This table contains calculated values of minimum direct gap, effective electron mass and formation energy for 7 crystals of three elements. The calculations used PBE and were carried out in Quantum ESPRESSO.

```
crystal	minimum direct gap (eV)	electron mass (mₑ)	formation energy (eV/atom)
Si2PbN4 (Cc)	0.973	0.239	-0.1101
CdPbTe2 (P3m1)	1.264	0.327	-0.3207
NaAg4Br5 (C2/m)	1.232	0.221	-0.6386
ZrPtGe (half-Heusler)	1.746	1.122	-1.0074
Si3SnO8 (Cmmm)	3.101	0.341	-2.2433
Ba2I2O (Ibam)	3.308	0.561	-2.2837
MgPb2F6 (P-3m1)	4.812	0.764	-2.6856
```

Crystals with a larger minimum direct gap mostly have a larger effective electron mass as well. Compare Ba2I2O (minimum direct gap 3.308 eV, effective electron mass 0.561 mₑ) with ZrPtGe (minimum direct gap 1.746 eV, effective electron mass 1.122 mₑ). Here the crystal with the larger minimum direct gap has the smaller effective electron mass.